# Computed maximum atomic spin moment and band gap in a set of crystals that contain fluorine

Calculations with LDA in CP2K 2026.2 gave the maximum atomic spin moment and band gap of 10 crystals that contain fluorine, which are collected in the table. Before these calculations, the structures were relaxed with r2SCAN, which is not the method used here. The mean atomic mass in the table is not a result of the calculations. It follows directly from the chemical formula.

```
crystal	structure	max. spin moment of an atom (μB)	band gap (eV)	mean atomic mass (u)
KMnCO3F	P-6m2	4.9	1.89	24.72
MnTlF3	cubic perovskite	4.8	1.75	63.26
RbMnF3	cubic perovskite	4.8	2.50	39.48
FeF3	R-3c	4.3	0.28	28.21
FeOF	Pmn2_1	3.8	0.90	30.28
Na3CrF6	P-31c	3.0	2.25	23.50
MnNF	Pmn2_1	2.2	0.00	29.31
KNiF3	cubic perovskite	1.7	0.18	30.96
K2MgNiF6	P4/mmm	1.7	0.51	27.52
Na2CoF6	Fm-3m	0.8	0.00	24.32
```

- As a tendency, the crystals whose maximum atomic spin moment is larger also show a larger band gap.
- MnTlF3 and Na3CrF6 do not follow the tendency. The maximum atomic spin moment is 4.8 μB for MnTlF3 and 3.0 μB for Na3CrF6, so larger for MnTlF3, while the band gap of MnTlF3 (1.75 eV) is smaller than that of Na3CrF6 (2.25 eV).
- Among these crystals the maximum atomic spin moment is largest for KMnCO3F (4.9 μB) and smallest for Na2CoF6 (0.8 μB).